Calculated minimum direct gap and volume per atom, crystals of space group I4/mmm

Below: minimum direct gap and volume per atom for 18 crystals of space group I4/mmm, as calculated with LDA in SIESTA. The mean atomic mass in the table was not calculated in these runs. It follows from the formula.

```
crystal      minimum direct gap (eV)  volume per atom (Å³)  mean atomic mass (u)
SrSe2                           0.32                  27.0                    82
CdPb4Se5                        0.52                  27.0                   134
InO                             0.56                  17.9                    65
Ba4Bi2O                         0.65                  34.9                   140
BaSe2                           0.74                  30.4                    98
ZnPb4Se5                        0.74                  26.5                   129
SrCu2S2                         0.90                  16.7                    56
HfSn2O6                         0.91                  10.8                    57
Al2Os                           1.22                  13.5                    81
Ca4As2O                         1.34                  21.4                    47
PbF4                            1.53                  13.8                    57
Ba3SeO2                         1.72                  25.9                    87
Ca4AsI5                         1.87                  36.9                    87
CsBrF                           2.45                  27.4                    77
Y2SeO2                          2.46                  16.7                    58
Ba3In2O5F2                      2.71                  16.1                    63
Ca3Ga2Cl2O5                     3.66                  13.4                    34
Ba3Sc2O5F2                      4.15                  15.1                    52
```

The largest volume per atom in the table was found for Ca4AsI5, at 36.9 Å³. The smallest volume per atom was that of HfSn2O6, at 10.8 Å³. A larger volume per atom tended to go with a higher mean atomic mass in this table. Against this tendency, the mean atomic mass of Ca4As2O (47 u) was lower than that of Al2Os (81 u), even though Ca4As2O had the larger volume per atom (21.4 Å³ against 13.5 Å³). The volume per atom of Al2Os (13.5 Å³) was close to that of Ca3Ga2Cl2O5 (13.4 Å³). Their mean atomic mass still differed clearly, at 81 u against 34 u.